For 17 point defects in crystals that contain molybdenum we tabulate the change in volume per atom and distance to the site's neighbours. These are computed results, obtained with PET-OMat-S using UPET.

| crystal | crystal structure | defect | change in volume (%) | mean distance to neighbours (Å) |
|---|---|---|---|---|
| W3MoSi7Ge | Amm2 | Hf-doped, cell of 24 atoms | 1.915 | 2.686 |
| WMoSiC | Pmm2 | 12.5% N, +0.5% biaxial strain in the (100) plane | -0.059 | 2.230 |
| Mo | bcc | 3.12% Sr | 2.121 | 2.867 |
| GaMo3 | Pm-3n | Al-doped, cell of 32 atoms | 0.028 | 2.768 |
| Ca2WMoO8 | C2 | 12.5% N | 2.667 | 1.899 |
| GaMo6As | Pm-3 | In-doped, cell of 32 atoms | 1.210 | 2.829 |
| K2MoO4 | C2/m | Sr-doped, cell of 28 atoms | -1.555 | 2.625 |
| MoSiC2 | R3m | N-doped, cell of 28 atoms | -1.016 | 1.829 |
| Mo2Si3C5 | R3m | Sb-doped, cell of 40 atoms | 2.205 | 2.082 |
| MoB2 | P6/mmm | 25% Nb | 1.620 | 2.426 |
| TiMoN2 | P-6m2 | 11.1% Sb | 1.973 | 2.313 |
| Cr3MoO8 | Pm | 6.25% N | 0.230 | 1.954 |
| Ta2Mo2CN3 | P3m1 | 25% W | 0.057 | 2.214 |
| WMoN2 | Pmm2 | 25% S | 10.277 | 2.349 |
| Nb2WMo | Pmm2 | 6.25% Pb | 0.979 | 3.047 |
| MoPbO4 | I4_1/a | Nb-doped, cell of 24 atoms | -0.622 | 1.889 |
| Al5CuMo2 | P4/mmm | 12.5% V | -0.403 | 2.684 |

The change in volume per atom and the distance to the site's neighbours show no obvious connection across these crystals. Averaged over the 3 crystals that contain nitrogen, the change in volume per atom is 4.102 %. For the remaining crystals it is 0.666 %.